Computed volume per atom and density of crystals that contain carbon

For 8 crystals that contain carbon, volume per atom and density were calculated with r2SCAN in VASP 6.6.1. The table sums up what came out. The mean atomic mass in the table is not a calculated result. It follows directly from the formula.

```
crystal     structure  volume per atom (Å³)  density (g/cm³)  mean atomic mass (u)
Si5SnC6            R3                 11.16              4.1                  27.6
Ta2Nb3C5         Immm                 11.21             10.4                  70.1
MoC              Cmcm                 11.29              7.9                  54.0
Hf3V3C4          P3m1                 12.76              9.6                  73.6
Ti3Ge3SnC          Cm                 16.66              6.1                  61.5
SnGeSiC        Pmn2_1                 16.92              5.7                  57.9
Hf2InC       P6_3/mmc                 17.52             11.5                 121.0
Si2Ge3Sn2C         Pm                 21.41              5.1                  65.4
```

Sorting by density mostly sorts by mean atomic mass as well: crystals with a higher density generally show a higher mean atomic mass. The trend breaks for MoC and Si2Ge3Sn2C. With 7.9 g/cm³ against 5.1 g/cm³, the density of MoC is higher, while its mean atomic mass of 54.0 u is lower than the 65.4 u of Si2Ge3Sn2C.

Why is Si2Ge3Sn2C less dense than MoC despite its heavier atoms? Each atom occupies more space, 21.41 Å³ compared with 11.29 Å³, and that outweighs the extra mass. The density is highest for Hf2InC, at 11.5 g/cm³, and lowest for Si5SnC6, at 4.1 g/cm³.